For 14 carbon vacancies in crystals that contain carbon I calculated the outward shift of the neighbours, maximum shift of a host atom and defect formation energy with PET-OMAD-S, running the calculations in UPET 0.3.1. The results are in the table that follows.

| crystal | crystal structure | defect | mean outward shift of neighbours (Å) | max. shift of a host atom (Å) | defect formation energy (eV) |
|---|---|---|---|---|---|
| Si5Ge2C3 | R3m | C vacancy (site 3 of 3), cell of 29 atoms | −0.242 | 1.323 | −1.105 |
| TiTaSiC3 | Imm2 | C vacancy (next to 2 Si and 2 Ta), cell of 29 atoms | −0.079 | 0.195 | 1.337 |
| Ge3C | P3m1 | C vacancy (site 1 of 2), cell of 31 atoms | −0.061 | 0.314 | 0.235 |
| Ti3TlC | Pm-3m | C vacancy, cell of 34 atoms | −0.025 | 0.025 | 2.611 |
| Nb2WCN2 | P3m1 | C vacancy, cell of 23 atoms | 0.012 | 0.023 | 2.353 |
| TaNbCN | P3m1 | C vacancy (next to 6 Ta), cell of 31 atoms | 0.014 | 0.052 | 1.419 |
| Zr2HfCN2 | P3m1 | C vacancy, cell of 23 atoms | 0.064 | 0.065 | 1.875 |
| Ta3NbC4 | R-3m | C vacancy (next to 3 Nb and 3 Ta), cell of 31 atoms | 0.070 | 0.076 | 0.194 |
| Zr3HfC4 | P4/mmm | C vacancy (next to 6 Zr), cell of 31 atoms | 0.075 | 0.086 | 1.346 |
| HfTa2NbC4 | P2/m | C vacancy (next to 1 Hf, 2 Nb and 3 Ta), cell of 31 atoms | 0.083 | 0.100 | 0.586 |
| ScTaC2 | Pmmn | C vacancy (next to 4 Sc and 2 Ta), cell of 31 atoms | 0.083 | 0.136 | 0.795 |
| HfTiCN | R3m | C vacancy, cell of 63 atoms | 0.096 | 0.128 | 1.815 |
| Hf5C3N2 | R-3m | C vacancy (site 2 of 2), cell of 29 atoms | 0.097 | 0.097 | 1.531 |
| TaV2MoC4 | C2/m | C vacancy (next to 1 Mo, 2 Ta and 3 V), cell of 31 atoms | 0.099 | 0.176 | −0.553 |

A larger maximum shift of a host atom usually goes with a lower defect formation energy here. The C vacancy in TiTaSiC3 and the C vacancy in Ta3NbC4 go against this: with 0.195 Å against 0.076 Å, the C vacancy in TiTaSiC3 has the larger maximum shift of a host atom, while its defect formation energy (1.337 eV) is higher than that of the C vacancy in Ta3NbC4 (0.194 eV).

The mean defect formation energy is 1.799 eV for the 5 crystals that contain nitrogen and 0.605 eV for all other crystals here. The highest defect formation energy in the table belongs to the C vacancy in Ti3TlC, at 2.611 eV, and the lowest to the C vacancy in Si5Ge2C3, at −1.105 eV.

For these neutral defects, the energies refer to atoms exchanged with the pure elements.